Minimum direct gaps of crystals that contain niobium

For 12 crystals that contain niobium, the table gives the minimum direct gaps as calculated with LAK in VASP. Relaxation of the structures was done earlier with PBEsol, not with the method used here. The mean atomic mass follows from the formula alone and was not calculated.

| crystal | structure | mean atomic mass (u) | minimum direct gap (eV) |
|---|---|---|---|
| KNaTaNbO6 | Pmmm | 43.2 | 2.5 |
| TaNbN2 | Pc | 75.5 | 1.1 |
| Nb2O5 | Cmmm | 38.0 | 2.7 |
| K2TaNbO6 | Amm2 | 44.8 | 2.6 |
| TaNbO5 | I4mm | 50.6 | 1.9 |
| NbPb2BiO6 | Pmm2 | 81.2 | 2.1 |
| LiNbO3 | C2/m | 29.6 | 4.2 |
| ScNbO4 | Pmn2_1 | 33.6 | 3.1 |
| TaNbV2O10 | P4 | 38.3 | 2.3 |
| Nb2AgBiO6 | Pmm2 | 59.9 | 0.4 |
| Nb2AuBiO6 | Pmm2 | 68.8 | 1.2 |
| LiNbS3 | C2/m | 39.2 | 1.0 |

Crystals with a higher mean atomic mass mostly have a smaller minimum direct gap. NbPb2BiO6 goes against this: its mean atomic mass is higher than that of LiNbS3 (81.2 u against 39.2 u), yet its minimum direct gap is larger (2.1 eV against 1.0 eV). TaNbN2 and Nb2AgBiO6 are another exception: TaNbN2 has the higher mean atomic mass (75.5 u against 59.9 u), but its minimum direct gap is larger (1.1 eV against 0.4 eV). Of the crystals, 3 contain bismuth. Their mean minimum direct gap is 1.2 eV, against 2.4 eV for the others. The largest minimum direct gap belongs to LiNbO3 at 4.2 eV, the smallest minimum direct gap to Nb2AgBiO6 at 0.4 eV.

These calculations say nothing about whether each crystal can be made, and some of them have only been proposed on paper.